### Calculated minimum direct gaps of crystals that contain phosphorus

We calculated the minimum direct gaps of 6 crystals that contain phosphorus with RPBE+D3, using PySCF 2.15.1, and collected the results in the table below. The crystal structures were relaxed beforehand with PBEsol. The mean atomic mass is set by the formula alone, not by the calculations.

\begin{tabular}{lrrr}
\hline
crystal & structure & minimum direct gap (eV) & mean atomic mass (u) \\
\hline
Sr3PCl3 & Pm-3m & 2.0 & 57.2 \\
In4AsP3 & Cm & 0.4 & 78.4 \\
In2AsP & P-4m2 & 0.2 & 83.9 \\
Al2AsP & P-4m2 & 1.6 & 40.0 \\
Al4AsP3 & Cm & 1.9 & 34.5 \\
Ga2AsP & P-4m2 & 1.2 & 61.3 \\
\hline
\end{tabular}

As a rule, a larger minimum direct gap comes with a lower mean atomic mass here, with some exceptions. Sr3PCl3 and Al2AsP are an exception. Sr3PCl3 has a larger minimum direct gap than Al2AsP (2.0 eV and 1.6 eV), but a higher mean atomic mass (57.2 u and 40.0 u). Swapping one element for the next one down its group lowers the minimum direct gap each time: Al2AsP 1.6 eV, Ga2AsP 1.2 eV, In2AsP 0.2 eV. By minimum direct gap, Sr3PCl3 comes out on top with 2.0 eV and In2AsP at the bottom with 0.2 eV.